For 14 crystals with the Heusler structure, the table gives formation energy and lattice parameter a. Everything in it was computed with AM05 in SIESTA. The mean atomic mass is taken from the formula, not from any of the calculations.

```
crystal  mean atomic mass (u)  formation energy (eV/atom)  a (Å)
YTlAu2                 171.81                      -0.570  6.947
YInAu2                 149.42                      -0.742  6.877
YCdAu2                 148.81                      -0.693  6.834
CsK2Bi                 105.02                      -0.481  8.785
CsK2Sb                  83.22                      -0.507  8.636
NbAlRu2                 80.51                      -0.625  6.127
Cu2AgGe                 76.90                       0.091  6.067
ZnCu2Ge                 66.28                       0.069  5.961
CsK2P                   60.52                      -0.267  8.127
MgCu2Ge                 56.01                      -0.013  6.088
Al2CuRh                 55.10                      -0.625  5.950
Al2NiRh                 53.89                      -0.830  5.867
LiCu2Ge                 51.67                      -0.157  5.805
Al2CoNi                 42.90                      -0.625  5.698
```

The lattice parameter a ranges from 5.698 Å for Al2CoNi up to 8.785 Å for CsK2Bi. Going up in mean atomic mass, the lattice parameter a mostly goes up as well: a higher mean atomic mass tends to come with a larger lattice parameter a.

One exception is YTlAu2 compared with CsK2Bi: the mean atomic mass of YTlAu2 is higher (171.81 u against 105.02 u), but its lattice parameter a is smaller, at 6.947 Å against 8.785 Å. The mean lattice parameter a is 8.516 Å among the 3 crystals that contain potassium and 6.202 Å among the remaining ones.